### On the surface energy and mean nearest-neighbour distance of films with (100) faces

The table lists the surface energy and mean nearest-neighbour distance of 7 films with (100) faces, calculated with PET-MAD-S 1.6 in UPET 0.3.1.

| crystal | crystal structure | film | surface energy (J/m²) | mean nearest-neighbour distance (Å) |
|---|---|---|---|---|
| GaSb(100) | I-4m2 | 16.4 Å | 0.42 | 2.82 |
| PbCl2(100) | Pnma | 11.3 Å | 0.44 | 2.80 |
| NaZnSb(100) | P4/nmm | 4.4 Å | 0.43 | 2.77 |
| BaClF(100) | P4/nmm | 6.5 Å | 0.55 | 2.74 |
| RbLiS(100) | P4/nmm | 13.1 Å | 0.42 | 2.71 |
| Hf2SiC(100) | Pmn2_1 | 8.0 Å | 2.58 | 2.26 |
| Zr2Hf3N5(100) | C2/m | 14.0 Å | 2.61 | 2.18 |

In most cases, where the surface energy is higher, the mean nearest-neighbour distance is smaller. PbCl2(100) and RbLiS(100) go against this tendency: PbCl2(100) has the higher surface energy of the two (0.44 J/m² against 0.42 J/m²), yet its mean nearest-neighbour distance, 2.80 Å, is larger than that of RbLiS(100), 2.71 Å.